### Point defects in crystals that contain oxygen: calculated change in volume per atom, distance to the site's neighbours and substitution energy

The table below gives the change in volume per atom, distance to the site's neighbours and substitution energy for 16 point defects in crystals that contain oxygen. All values were obtained from MACE-MPA-0 calculations carried out in MACE 0.3.16.

```
crystal	crystal structure	defect	change in volume (%)	mean distance to neighbours (Å)	substitution energy (eV)
AlGaO3	R-3	Si-doped, cell of 40 atoms	-1.23	1.8561	-1.13
Ca2SnO4	Pbam	Ga-doped, cell of 56 atoms	-1.11	2.1124	0.80
Al4Bi2O9	Pbam	Ti-doped, cell of 30 atoms	-0.95	1.9306	-3.00
ZnCd3O4	P-43m	Al-doped, cell of 32 atoms	-0.78	1.8056	-4.13
LaYAl2O6	R32	Sc-doped, cell of 40 atoms	-0.59	2.1389	1.07
Ta2O5	Cmmm	Ti-doped, cell of 28 atoms	-0.57	2.0050	1.10
KLaHf2O6	I-42m	Na-doped, cell of 40 atoms	-0.56	3.1535	0.11
Zr3O	R-3c	H-doped, cell of 32 atoms	-0.31	2.3105	5.28
LuCu2O4	I4_1/a	Zn-doped, cell of 28 atoms	0.72	2.0178	-1.13
Mg5Zn3O8	C2/m	Ga-doped, cell of 32 atoms	0.97	2.0592	0.72
SiGeSn2O8	Cmm2	Sb-doped, cell of 24 atoms	1.14	2.0417	1.22
MgGa2O4	Imma	Ti-doped, cell of 28 atoms	1.18	2.0087	-2.57
SnO2	P4_2/mnm	Bi-doped, +3% biaxial strain in the (001) plane, cell of 24 atoms	1.92	2.2161	2.31
ScAlIn2O6	R3	Zn-doped, cell of 40 atoms	2.05	2.1270	4.88
Sc2O3	C2/m	P-doped, cell of 45 atoms	2.61	2.4964	7.69
AlAgO2	Pna2_1	S-doped, cell of 32 atoms	3.17	2.2458	2.74
```

The distance to the site's neighbours ranges from 1.8056 Å for Al-doped ZnCd3O4 to 3.1535 Å for Na-doped KLaHf2O6. For the majority of entries, a crystal whose substitution energy is higher than that of another also has a larger distance to the site's neighbours. This trend is not without exceptions. Zn-doped ScAlIn2O6 has a higher substitution energy than Na-doped KLaHf2O6 (4.88 eV against 0.11 eV), yet its distance to the site's neighbours is smaller (2.1270 Å against 3.1535 Å). The defects were treated as neutral, and their energies are referenced to atoms exchanged with the pure elements.